The table below gives the volume per atom and bulk modulus of 10 crystals that contain titanium, all calculated with PET-OMAD-S in UPET.

```
crystal              volume per atom (Å³)  bulk modulus (GPa)
TiTa2Nb2N5 (I4/mmm)                 10.27              302.02
TiTa3C4 (Pm-3m)                     10.70              290.46
HfTiN2 (C2/m)                       10.42              264.24
HfTiC2 (I4_1/amd)                   11.15              253.14
TiVW2O8 (Cmm2)                      10.53              252.59
TiMoN (Pmn2_1)                      11.73              241.22
Zr3Ti3C2N4 (Pmm2)                   10.84              241.04
TiAlCu2 (Heusler)                   13.21              131.65
Mg4TiN4 (P-43m)                     12.41              129.42
ScTi7 (P-6m2)                       17.35               98.17
```

On the whole, the bulk modulus is lower where the volume per atom is larger. The tendency does not hold for TiTa3C4 and HfTiN2. With a volume per atom of 10.70 Å³, TiTa3C4 exceeds HfTiN2 (10.42 Å³), while its bulk modulus of 290.46 GPa is higher than the 264.24 GPa of HfTiN2. In this table the largest volume per atom belongs to ScTi7 (17.35 Å³) and the smallest to TiTa2Nb2N5 (10.27 Å³).